# Calculated formation energy, volume per atom and density for crystals of two elements

Here you will find 20 crystals of two elements, each with its formation energy, volume per atom and density as calculated in VASP 6.6.1 at the r2SCAN level.

```
crystal,structure,formation energy (eV/atom),volume per atom (Å³),density (g/cm³)
BiF3,Fm-3m,-2.41,11.629,9.5
MoO2,P4_2/mnm,-2.08,10.941,6.5
LaTe,rock salt,-1.84,34.188,6.5
ScAs,rock salt,-1.61,20.583,4.8
Mg3As2,Pn-3m,-0.62,23.326,3.2
PbS,P6_3mc,-0.62,27.766,7.2
CaAu3,I4/mmm,-0.56,19.821,13.2
Cr5Te8,C2/m,-0.45,25.844,6.3
HfAl3,I4/mmm,-0.44,16.826,6.4
NiSi,CsCl type,-0.24,10.995,6.6
BAs,zinc blende,-0.11,13.708,5.2
InAg3,Cu3Au type,-0.03,18.398,9.9
W2C,Pnnm,-0.02,12.483,16.8
W7Mo,C2/m,0.00,15.712,18.3
Al3Au,P6_3/mmc,0.04,17.511,6.6
CuRh,WC type,0.09,12.959,10.7
Si2C,I4_1/amd,0.17,13.086,2.9
Si5Ge7,C2,0.21,19.722,4.6
Ru3Sb,Cu3Au type,0.31,15.095,11.7
Si11C,C222,0.64,14.226,3.1
```

The volume per atom and the formation energy vary largely independently of each other across the table. The volume per atom ranges from 10.941 Å³ for MoO2 up to 34.188 Å³ for LaTe. Although the volume per atom is almost the same for MoO2 and NiSi, at 10.941 Å³ and 10.995 Å³, the formation energy differs clearly: -2.08 eV/atom against -0.24 eV/atom.